**Table of band gaps for crystals that contain tellurium**

We computed the band gaps of 8 crystals that contain tellurium at the PW91 level in FLEUR, and the table gathers the values. The geometries used throughout were relaxed beforehand with PBEsol, a different method from the one used for the properties. The mean atomic mass needs no calculation beyond the formula of each crystal.

| crystal | structure | mean atomic mass (u) | band gap (eV) |
|---|---|---|---|
| HgZnTe2 | R3m | 130.3 | 0.0 |
| Ge3SnTe4 | Pm-3m | 105.9 | 0.0 |
| Cd2TeSe | P-4m2 | 107.8 | 0.5 |
| Pb2TeSe | P3m1 | 155.2 | 0.9 |
| Ba4TeS3 | Pm-3m | 96.6 | 1.9 |
| Mg2TeS | P3m1 | 52.1 | 1.6 |
| Mn2TeSe | P-4m2 | 79.1 | 0.0 |
| Mn2TeS | P3m1 | 67.4 | 0.0 |

The band gap and the mean atomic mass do not appear to be related in any systematic way here. Averaged over the 3 crystals that contain sulfur, the band gap is 1.2 eV. For the remaining crystals it is 0.3 eV.